Calculated lattice parameter a and formation energy for crystals of space group P4/nmm that contain selenium

For 6 crystals of space group P4/nmm that contain selenium, we calculated the lattice parameter a and formation energy with PBE+D3(BJ), using Quantum ESPRESSO, and collect the results here.

\begin{tabular}{lrr}
\hline
crystal & a (Å) & formation energy (eV/atom) \\
\hline
P2Se2O & 3.531 & -0.11 \\
Sb2Se & 3.593 & 0.08 \\
As2Se2O & 3.694 & -0.28 \\
CuSe & 3.698 & -0.03 \\
Sb2Se2O & 3.946 & -0.55 \\
LiSbSe2 & 3.989 & -0.62 \\
\hline
\end{tabular}

Of all entries, LiSbSe2 has the largest lattice parameter a, at 3.989 Å, and P2Se2O the smallest, at 3.531 Å. Across the table, formation energy and lattice parameter a mostly move in opposite directions, a higher formation energy usually meaning a smaller lattice parameter a. Compare Sb2Se and P2Se2O: Sb2Se has the higher formation energy, 0.08 eV/atom against -0.11 eV/atom, yet its lattice parameter a of 3.593 Å is larger than the 3.531 Å found for P2Se2O. Down the group, the lattice parameter a rises at every step: P2Se2O 3.531 Å, As2Se2O 3.694 Å, Sb2Se2O 3.946 Å. For the 3 crystals that contain antimony, the mean lattice parameter a is 3.843 Å, compared with 3.641 Å for all other entries.